# A table of films that contain sulfur with their minimum direct gap, mean nearest-neighbour distance and ionisation energy

The table covers 8 films that contain sulfur. Its columns give the minimum direct gap, mean nearest-neighbour distance and ionisation energy, computed with PBEsol in Quantum ESPRESSO 7.5.

```
crystal          crystal structure   film  minimum direct gap (eV)  mean nearest-neighbour distance (Å)  ionisation energy (eV)
Zr2HfS6(0001)                P-3m1  8.7 Å                      0.4                                2.542                   5.188
Mg2SeS(11-20)                 R-3m  7.5 Å                      1.5                                2.483                   5.167
Cd5TeSe2S2(100)              I-4m2  4.3 Å                      1.6                                2.519                   5.382
Pb5Se2S3(11-20)               R-3m  4.2 Å                      1.7                                2.729                   4.825
CdPb3S4(11-20)                R-3m  4.1 Å                      2.1                                2.626                   5.008
Zn3Cd2S5(11-20)                R3m  7.8 Å                      2.2                                2.315                   6.129
CdZnS2(110)                  I-42d  4.0 Å                      2.4                                2.297                   6.064
ZnS(11-20)                     R3m  5.7 Å                      2.7                                2.262                   6.137
```

On the whole, a crystal with a higher ionisation energy has a smaller mean nearest-neighbour distance. This is a tendency, not a law. Zr2HfS6(0001) is an exception. Its ionisation energy is higher than that of Mg2SeS(11-20) (5.188 eV against 5.167 eV). Yet its mean nearest-neighbour distance is larger: 2.542 Å against 2.483 Å.